Table of elastic constant C13 and maximum zone-centre phonon frequency without LO shift for crystals that contain gallium

The table lists the elastic constant C13 and maximum zone-centre phonon frequency without LO shift of 10 crystals that contain gallium. All values were calculated with SevenNet-l3i5 in SevenNet.

| crystal | structure | C13 (GPa) | max. phonon at Γ, no LO shift (cm⁻¹) |
|---|---|---|---|
| Mg4Ga2O7 | P6_3/mmc | 83 | 645.47 |
| Ga6Sb3As2P | P31m | 29 | 319.36 |
| Zn2Ga2O5 | P6_3/mmc | 102 | 618.92 |
| Ti2Ga2GeSn | P4mm | 68 | 292.92 |
| GaIrO4 | I4_1md | 162 | 707.08 |
| Ga4AgPt | P4/mmm | 60 | 183.12 |
| GaInSb2 | R-3m | 44 | 100.84 |
| AlGaSbP | R3m | 37 | 378.10 |
| Al3GaIn4S12 | R3 | 47 | 345.82 |
| Ga3In2N5 | R3m | 82 | 649.42 |

Among these crystals, the elastic constant C13 is highest for GaIrO4 (162 GPa). It is lowest for Ga6Sb3As2P (29 GPa). Crystals with a higher elastic constant C13 mostly have a higher maximum zone-centre phonon frequency without LO shift as well. Ti2Ga2GeSn and AlGaSbP form an exception. Ti2Ga2GeSn has the higher elastic constant C13 of the two, with 68 GPa against 37 GPa. Its maximum zone-centre phonon frequency without LO shift, however, is lower, with 292.92 cm⁻¹ against 378.10 cm⁻¹. 3 crystals in the table contain oxygen. Their mean elastic constant C13 is 116 GPa. The mean for the other crystals is 52 GPa.